This table covers 8 iron vacancies. The columns give density of states near the Fermi level, defect formation energy and maximum atomic spin moment, calculated with PBEsol in VASP.

| crystal | crystal structure | defect | DOS within 0.4 eV of the Fermi level (states/eV per atom) | defect formation energy (eV) | max. spin moment of an atom (μB) |
|---|---|---|---|---|---|
| FeCuSe2 | P-42m | Fe vacancy, cell of 31 atoms | 0.5 | 1.345 | 2.8 |
| MgHfFe2Re2 | Pm | Fe vacancy (site 1 of 3), cell of 35 atoms | 0.9 | 2.365 | 1.3 |
| MnFeNi | P3m1 | Fe vacancy, cell of 26 atoms | 1.5 | 2.443 | 0.5 |
| FePd3 | Cu3Au type | Fe vacancy, cell of 31 atoms | 1.0 | 1.375 | 3.2 |
| Fe5Co3 | Im-3m | Fe vacancy (next to 8 Fe), cell of 31 atoms | 0.7 | 1.778 | 2.7 |
| MnFe6Co | Amm2 | Fe vacancy (site 1 of 4), cell of 31 atoms | 1.1 | 2.104 | 2.4 |
| MnFe | CsCl type | Fe vacancy, cell of 31 atoms | 1.4 | 2.224 | 1.6 |
| NbFeB | P-62m | Fe vacancy, cell of 26 atoms | 0.6 | 2.456 | 0.9 |

- Crystals with a larger maximum atomic spin moment mostly have a lower defect formation energy.
- Compare the Fe vacancy in FePd3 and the Fe vacancy in FeCuSe2. For the Fe vacancy in FePd3, the maximum atomic spin moment is 3.2 μB, for the Fe vacancy in FeCuSe2 it is 2.8 μB. So the maximum atomic spin moment of the Fe vacancy in FePd3 is larger. But the defect formation energy of the Fe vacancy in FePd3, 1.375 eV, is higher than that of the Fe vacancy in FeCuSe2, 1.345 eV.
- The crystals that contain manganese number 3. Their defect formation energy is 2.257 eV on average, against 1.864 eV for the others.
- The defect formation energy is highest for the Fe vacancy in NbFeB (2.456 eV) and lowest for the Fe vacancy in FeCuSe2 (1.345 eV).

We consider neutral defects only. The reference for exchanged atoms is the pure elements.